### Computed effective electron mass, formation energy and density across crystals of three elements

The table lists effective electron mass, formation energy and density for 8 crystals of three elements. All values were calculated with HSE06 in VASP.

<table>
<tr><th>crystal</th><th>structure</th><th>electron mass (mₑ)</th><th>formation energy (eV/atom)</th><th>density (g/cm³)</th></tr>
<tr><td>Ga2GeS</td><td>I-42d</td><td>0.1</td><td>-0.35</td><td>4.55</td></tr>
<tr><td>InBN2</td><td>R3m</td><td>0.2</td><td>0.15</td><td>6.11</td></tr>
<tr><td>NbRuAs</td><td>half-Heusler</td><td>0.3</td><td>-0.74</td><td>8.71</td></tr>
<tr><td>SnSiO3</td><td>R3m</td><td>0.3</td><td>-1.76</td><td>6.45</td></tr>
<tr><td>CdSiP2</td><td>I-42d</td><td>0.3</td><td>-0.27</td><td>3.96</td></tr>
<tr><td>CuSbS2</td><td>Pnma</td><td>0.4</td><td>-0.30</td><td>4.94</td></tr>
<tr><td>HfZnN2</td><td>R-3m</td><td>0.5</td><td>-1.05</td><td>10.20</td></tr>
<tr><td>Li3NbO4</td><td>I-42m</td><td>2.3</td><td>-2.52</td><td>3.24</td></tr>
</table>

Compare density with formation energy. No clear pattern emerges in this table. At the top of the range is HfZnN2, with the highest density: 10.20 g/cm³. At the bottom is Li3NbO4, with 3.24 g/cm³.